# Static permittivity, electronic permittivity, effective hole mass and band gap for a set of crystals of space group R3m

Data: static permittivity, electronic permittivity, effective hole mass and band gap of 8 crystals of space group R3m, each value calculated in VASP 6.6.1 with PBEsol.

```
crystal    static relative permittivity  electronic relative permittivity  hole mass (mₑ)  band gap (eV)
NaAgIBr                            10.4                              4.61           0.781          1.827
CuCSN                               5.7                              4.99           0.642          2.115
Y2ScGaN4                           59.0                             10.67           0.580          0.493
Mg2SeS                              7.0                              4.44           0.566          2.602
AlBP2                              11.1                              9.98           0.346          0.350
Al4As3P                            11.3                              9.21           0.264          1.266
B5Sb2AsP2                          10.9                             10.46           0.256          0.301
ZnAlAsSe                           11.0                              8.47           0.234          1.327
```

Crystals with a higher static permittivity mostly have a higher electronic permittivity as well. Compare Al4As3P with B5Sb2AsP2: the static permittivity is 11.3 and 10.9, so Al4As3P has the higher static permittivity. The electronic permittivity of Al4As3P (9.21) is nevertheless lower than that of B5Sb2AsP2 (10.46). The static permittivity ranges from 5.7 for CuCSN to 59.0 for Y2ScGaN4.